Density and Poisson's ratio were calculated for 9 crystals that contain phosphorus with MACE-MPA-0 in MACE and are collected below.

```
crystal            density (g/cm³)  Poisson's ratio
Ta2NbP3 (Pmc2_1)             9.479             0.35
CuSnP2 (I-42d)               4.641             0.34
Al6As3P2N (P31m)             3.254             0.33
In3AsP2 (Imm2)               4.832             0.32
WP (WC type)                12.400             0.32
Al5Ga3As7P (Cm)              4.036             0.30
Ga2In2SbAs2P (Pm)            5.090             0.30
AlGa3Sb2P2 (Amm2)            4.514             0.28
Ta3Nb2P5 (Cm)                9.476             0.25
```

Checked Poisson's ratio against density: no clear connection in these data. Ta2NbP3 has the highest Poisson's ratio in the table, 0.35. Ta3Nb2P5 has the lowest, 0.25.